# Calculated change in volume per atom and maximum atomic spin moment of point defects in crystals that contain bromine

Using GPAW 26.7.0 with PBE, we calculated the change in volume per atom and maximum atomic spin moment of 9 point defects in crystals that contain bromine. The table summarizes the values.

\begin{tabular}{lrrrr}
\hline
crystal & crystal structure & defect & change in volume (\%) & max. spin moment of an atom (μB) \\
\hline
Cs2Na2PBr & P4mm & 25\% Pb & 24.471 & 0.07 \\
Na3BrO & Pm-3m & 25\% S & -1.677 & 0.17 \\
K2PtBr4 & P4/mmm & 6.25\% Se, +2.4\% biaxial strain in the (001) plane & -0.645 & 0.27 \\
CsK3Br4 & Im-3m & 12.5\% Se & -0.192 & 0.34 \\
Li3BrCl2 & P3m1 & 12.5\% Se & -0.040 & 0.34 \\
Rb2SnBr6 & Fm-3m & 4.17\% Te & 0.661 & 0.34 \\
Na4BrCl3 & Immm & 16.7\% Se, −0.75\% biaxial strain in the (100) plane & 1.637 & 0.34 \\
Rb3BrCl2 & P-6m2 & Se-doped, cell of 24 atoms & 0.194 & 0.35 \\
LiBr & rock salt & 6.25\% Mn & 0.518 & 3.59 \\
\hline
\end{tabular}

There is no clear connection between the maximum atomic spin moment and the change in volume per atom of these crystals. Averaged over the 3 crystals that contain sodium, the change in volume per atom is 8.144 %, compared with 0.083 % for the rest. Of the crystals in the table, Cs2Na2PBr with 25% Pb has the largest change in volume per atom, at 24.471 %, and Na3BrO with 25% S has the smallest, at -1.677 %.